The following table contains the formation energy and mean nearest-neighbour distance of 13 crystals that contain tantalum. None of the values are measured. They were obtained from calculations with rev-vdW-DF2 in CP2K 2026.2.

| crystal | structure | formation energy (eV/atom) | mean nearest-neighbour distance (Å) |
|---|---|---|---|
| Ti3Ta2VN6 | Amm2 | -1.64 | 2.12 |
| Ti6TaWC8 | P2/m | -0.88 | 2.16 |
| TiTa3C2 | C2/m | -0.71 | 2.17 |
| Hf2TaNb2C5 | C2/m | -0.90 | 2.24 |
| HfTaB2 | P4/mmm | -0.68 | 2.34 |
| TaAsF | P3m1 | -1.06 | 2.42 |
| TaS2 | R-3m | -1.28 | 2.47 |
| ZrTaSe2 | P-6m2 | -0.54 | 2.63 |
| Ta2Mo2Si7Ge | P4mm | -0.32 | 2.64 |
| TaMo3Te6S2 | P-6m2 | -0.37 | 2.68 |
| TaPbSe2 | P-6m2 | -0.67 | 2.73 |
| TaGaCd2Bi4 | Pmm2 | 0.45 | 2.80 |
| TiTa | CsCl type | 0.12 | 2.82 |

The largest mean nearest-neighbour distance in the table belongs to TiTa (2.82 Å), while Ti3Ta2VN6 has the smallest (2.12 Å). In general, the formation energy is higher where the mean nearest-neighbour distance is larger, with some exceptions. Not every pair follows this rule. With 2.47 Å against 2.17 Å, TaS2 has a larger mean nearest-neighbour distance than TiTa3C2, but its formation energy is lower: -1.28 eV/atom compared with -0.71 eV/atom.